### Minimum direct gaps across crystals that contain chlorine

For 8 crystals that contain chlorine, G0W0@PBEsol calculations in VASP 6.6.1 yield the minimum direct gaps shown in the table. Before these runs, rev-vdW-DF2 relaxes each crystal structure. The mean atomic mass column reflects the formula of each crystal, not a computed value.

| crystal | structure | minimum direct gap (eV) | mean atomic mass (u) |
|---|---|---|---|
| Na2ICl | Amm2 | 5.5 | 52.08 |
| CdCl2 | R-3m | 5.5 | 61.10 |
| PbCl2 | P6_3mc | 4.4 | 92.70 |
| HgCl2 | R-3m | 3.5 | 90.50 |
| Ga2PCl | R3m | 2.4 | 51.47 |
| BiSCl | P6_3mc | 2.3 | 92.16 |
| In2ICl | Amm2 | 2.0 | 98.00 |
| BiSeCl | P6_3mc | 1.9 | 107.80 |

The mean atomic mass hardly separates PbCl2 (92.70 u) from BiSCl (92.16 u), while the minimum direct gap does: 4.4 eV against 2.3 eV. Crystals with a higher mean atomic mass mostly have a smaller minimum direct gap. One exception is CdCl2 compared with Ga2PCl. Its mean atomic mass is higher (61.10 u against 51.47 u), while its minimum direct gap is larger (5.5 eV against 2.4 eV).